# Minimum direct gap and ionisation energy for a set of films with (010) faces

We calculated the minimum direct gap and ionisation energy of 18 films with (010) faces. The method was PBE0@PBE, and the program was GPAW. The results fill the table below. The crystal structures were relaxed beforehand with a different method, r2SCAN.

```
crystal,crystal structure,film,minimum direct gap (eV),ionisation energy (eV)
CaC2(010),C2/c,6.1 Å,4.1,6.2
RbK2Cl3(010),Immm,12.7 Å,6.9,7.5
SnSiO4(010),Cmmm,6.4 Å,4.2,9.2
AlGaInAs3(010),Imm2,10.3 Å,2.4,5.7
CaCd2C3N6(010),C2/m,10.7 Å,4.7,6.5
NaNO2(010),Imm2,10.8 Å,4.8,8.0
Sr3P4(010),Fdd2,12.9 Å,2.2,4.0
AlGa4InN6(010),Cm,9.8 Å,3.6,7.2
Al2GaInN4(010),Cm,4.8 Å,2.9,6.5
Ga3AlN4(010),Cm,4.7 Å,3.4,6.7
Pb3Se2S(010),Immm,12.1 Å,2.4,5.2
In2O3(010),Pbcn,8.3 Å,2.4,8.0
AlIn2AsP2(010),Cm,10.3 Å,2.7,6.0
Cd4PbS5(010),C2/m,7.8 Å,2.6,5.9
Ta2O5(010),Cmmm,6.5 Å,5.5,7.2
AlGaIn4N6(010),Cm,5.1 Å,2.0,6.0
Ge6TeSe5(010),Cm,11.9 Å,2.1,5.5
Y2O3(010),Pccn,6.1 Å,5.1,7.3
```

- At the top for ionisation energy stands SnSiO4(010), with 9.2 eV. At the bottom stands Sr3P4(010), with 4.0 eV.
- As a rule, the minimum direct gap goes up with the ionisation energy. It is a tendency, not a law.
- In2O3(010) and CaC2(010) go against the trend. The ionisation energy is 8.0 eV for In2O3(010) and 6.2 eV for CaC2(010). But the minimum direct gap is 2.4 eV for In2O3(010) and 4.1 eV for CaC2(010), so it is smaller for In2O3(010).
- Likewise, compare SnSiO4(010) with Ta2O5(010). The ionisation energy is 9.2 eV for SnSiO4(010) and 7.2 eV for Ta2O5(010). The minimum direct gap is 4.2 eV for SnSiO4(010) and 5.5 eV for Ta2O5(010). Here the crystal with the higher ionisation energy has the minimum direct gap that is smaller.